This table summarises the band gap and volume per atom of 11 crystals that contain selenium. Each value comes from a PW91 calculation run in VASP.

| crystal | band gap (eV) | volume per atom (Å³) |
|---|---|---|
| Li2TaNbSe6 (R3) | 0.4 | 22.470 |
| Zn4SnTe4Se (P4mm) | 0.0 | 28.719 |
| TiSe (CsCl type) | 0.0 | 16.510 |
| ZrSiSe4 (Cmmm) | 0.0 | 24.095 |
| MnZnSe2 (R3m) | 0.2 | 24.661 |
| LiGaSeS (I2_12_12_1) | 2.4 | 22.147 |
| SnPbSe2 (P4/mmm) | 0.0 | 28.879 |
| Pb3TeSe2 (P-3m1) | 0.5 | 31.640 |
| CdSe (zinc blende) | 0.5 | 29.770 |
| Sr2TiNbSe6 (P4/mmm) | 0.0 | 26.258 |
| ZnSe (wurtzite) | 1.2 | 23.610 |

No clear trend links the band gap to the volume per atom across this set.

Some of the crystals considered here exist only on paper, and the calculations do not show which of them can be made.